## Crystals that contain cobalt compared by degree of spin polarisation near the Fermi level, maximum atomic spin moment and density of states near the Fermi level

The table lists degree of spin polarisation near the Fermi level, maximum atomic spin moment and density of states near the Fermi level for 17 crystals that contain cobalt, calculated at the MS2 level with VASP. The calculations use structures previously relaxed with PBE. The mean atomic mass requires no calculation beyond the formula.

| crystal | structure | degree of spin polarisation (%) | max. spin moment of an atom (μB) | DOS within 0.2 eV of the Fermi level (states/eV per atom) | mean atomic mass (u) |
|---|---|---|---|---|---|
| FeCo2 | P-3m1 | 60.2 | 2.680 | 0.8 | 57.90 |
| FeCoNi2B2 | Fmm2 | 40.0 | 2.367 | 0.5 | 42.30 |
| CoRh | CsCl type | 67.4 | 2.242 | 0.6 | 80.92 |
| InCoAu2Sn | P3m1 | 31.9 | 2.097 | 0.5 | 137.28 |
| CoRh | R-3m | 43.5 | 2.063 | 1.3 | 80.92 |
| MnCoB2 | Pmn2_1 | 42.0 | 1.931 | 0.4 | 33.87 |
| AlCo2Ni | P-6m2 | 45.6 | 1.573 | 0.7 | 50.89 |
| Nb2Co3Ag | R-3m | 12.9 | 1.533 | 1.0 | 78.41 |
| AlCo2Ag | P-6m2 | 26.7 | 1.517 | 0.5 | 63.18 |
| AlCo2Cu | P-6m2 | 13.3 | 1.473 | 0.4 | 52.10 |
| CoNi2PtB2 | Fmm2 | 8.4 | 1.333 | 0.6 | 65.50 |
| TiCo4W | F-43m | 31.1 | 1.295 | 0.9 | 77.91 |
| Al5CoAg2 | P-3m1 | 16.1 | 1.119 | 0.4 | 51.20 |
| FeCoB2 | Amm2 | 21.5 | 1.116 | 0.5 | 34.10 |
| Al2CoNi | P4/mmm | 25.6 | 1.024 | 0.3 | 42.90 |
| Co6WMo | P-6m2 | 27.4 | 0.829 | 0.6 | 79.17 |
| LaCoPO | P4/nmm | 19.7 | 0.580 | 0.3 | 61.20 |

Crystals with a larger maximum atomic spin moment mostly have a higher degree of spin polarisation near the Fermi level as well. Compared with Co6WMo, Nb2Co3Ag has a larger maximum atomic spin moment, 1.533 μB against 0.829 μB, but a lower degree of spin polarisation near the Fermi level, 12.9 % against 27.4 %. Crystals that contain iron (3 in total) average 2.054 μB in maximum atomic spin moment, the others 1.472 μB.